What follows is a table of 8 point defects in crystals that contain cobalt. For each, the defect formation energy and density of states near the Fermi level come from calculations with r2SCAN, carried out in VASP 6.6.1.

| crystal | crystal structure | defect | defect formation energy (eV) | DOS within 0.4 eV of the Fermi level (states/eV per atom) |
|---|---|---|---|---|
| CoPdO2 | R-3m | Co-on-Pd antisite, cell of 28 atoms | 0.0 | 0.2 |
| FeCo | CsCl type | Fe-on-Co antisite, cell of 32 atoms | -0.3 | 0.4 |
| Al5Co2 | P6_3/mmc | Co-on-Al antisite (next to 8 Al and 4 Co), cell of 28 atoms | 0.3 | 0.4 |
| Co2NiS4 | spinel | S-on-Ni antisite, cell of 28 atoms | 3.4 | 0.5 |
| Al2CoNi | P2_1 | Al-on-Ni antisite, cell of 32 atoms | 0.6 | 0.6 |
| Co | fcc | C interstitial, cell of 28 atoms | 1.7 | 0.8 |
| Th2Co17 | R-3m | Th vacancy, cell of 37 atoms | 3.5 | 0.9 |
| TaNbCo6 | P-6m2 | Co vacancy (site 2 of 2), cell of 23 atoms | 1.8 | 1.0 |

The highest defect formation energy belongs to the Th vacancy in Th2Co17 (3.5 eV), while the Fe-on-Co antisite in FeCo has the lowest (-0.3 eV). There is a general tendency in the table for a higher density of states near the Fermi level to go along with a higher defect formation energy. One exception is the C interstitial in Co. Its density of states near the Fermi level of 0.8 states/eV per atom is higher than the 0.5 states/eV per atom of the S-on-Ni antisite in Co2NiS4, but its defect formation energy, at 1.7 eV, is lower than that of the S-on-Ni antisite in Co2NiS4, at 3.4 eV.